This table holds calculated values of the mean nearest-neighbour distance, surface energy and density of states near the Fermi level for 15 films that contain carbon. All calculations used PBEsol and were run in GPAW 26.7.0.

| crystal | crystal structure | film | mean nearest-neighbour distance (Å) | surface energy (J/m²) | DOS within 0.2 eV of the Fermi level (states/eV per atom) |
|---|---|---|---|---|---|
| Ge5C3(010) | Cm | 8.4 Å | 1.8724 | 0.523 | 0.179 |
| Si2GeC(11-20) | P3m1 | 8.7 Å | 1.9967 | 0.834 | 0.230 |
| Si2Ge3C(010) | Cm | 5.4 Å | 2.0818 | 1.159 | 0.400 |
| SiGeC(11-20) | P3m1 | 6.6 Å | 1.9583 | 1.196 | 0.210 |
| Y2SeC(11-20) | R-3m | 5.6 Å | 2.4939 | 1.707 | 0.595 |
| TaNbC2(110) | P4/mmm | 11.1 Å | 2.1667 | 1.796 | 0.352 |
| MoSiC2(11-20) | P6_3mc | 4.6 Å | 1.8636 | 1.965 | 0.324 |
| YB2C2(101) | P4/mbm | 5.8 Å | 1.6826 | 2.148 | 0.340 |
| Ta2NbC3(10-11) | P-62m | 7.5 Å | 2.0591 | 2.437 | 0.351 |
| LuNi2B2C(100) | I4/mmm | 5.1 Å | 1.8147 | 2.585 | 0.519 |
| W6C5(010) | C2/m | 9.1 Å | 2.1047 | 3.084 | 0.473 |
| TiMoC2(11-20) | R-3m | 9.1 Å | 2.0884 | 3.219 | 0.425 |
| TaNbC(11-20) | P3m1 | 7.8 Å | 2.1124 | 3.545 | 0.625 |
| WC(001) | Cmcm | 5.9 Å | 2.0122 | 3.564 | 0.495 |
| Hf4TiC5(100) | C2/m | 9.3 Å | 2.1501 | 4.295 | 0.500 |

Of all entries, TaNbC(11-20) has the highest density of states near the Fermi level (0.625 states/eV per atom), while Ge5C3(010) has the lowest (0.179 states/eV per atom). The surface energy and the density of states near the Fermi level broadly follow each other in this table: where one is higher, the other is mostly higher. Against the tendency, the density of states near the Fermi level of TiMoC2(11-20) is lower than that of Y2SeC(11-20) (0.425 states/eV per atom against 0.595 states/eV per atom), even though TiMoC2(11-20) has the higher surface energy (3.219 J/m² against 1.707 J/m²). The 4 crystals that contain germanium have a mean density of states near the Fermi level of 0.255 states/eV per atom, the others one of 0.454 states/eV per atom.